# Calculated formation energy and density of crystals that contain lead

Calculated values of formation energy and density for 9 crystals that contain lead are collected in the table. All calculations used rVV10 and were run in the unnamed plane-wave code.

| crystal | structure | formation energy (eV/atom) | density (g/cm³) |
|---|---|---|---|
| SrPbPI | Pmm2 | −0.733 | 4.3 |
| BaPbNCl | Pmm2 | −0.711 | 5.9 |
| SrPbPCl | Pmm2 | −0.965 | 3.9 |
| ZnGe4PbN2 | P-6m2 | 0.340 | 6.7 |
| BaPbPCl | Pmm2 | −1.107 | 5.3 |
| BaPbAsCl | Pmm2 | −1.145 | 5.7 |
| Ti4ZnPbN2 | P-6m2 | −0.944 | 7.0 |
| SrPbPBr | Pmm2 | −0.863 | 4.1 |
| ZnSi4PbN2 | P-6m2 | 0.223 | 5.0 |

The density ranges from 3.9 g/cm³ for SrPbPCl to 7.0 g/cm³ for Ti4ZnPbN2. The density and the formation energy show no clear relation in this table. The 3 crystals that contain strontium have a mean density of 4.1 g/cm³, the others one of 5.9 g/cm³.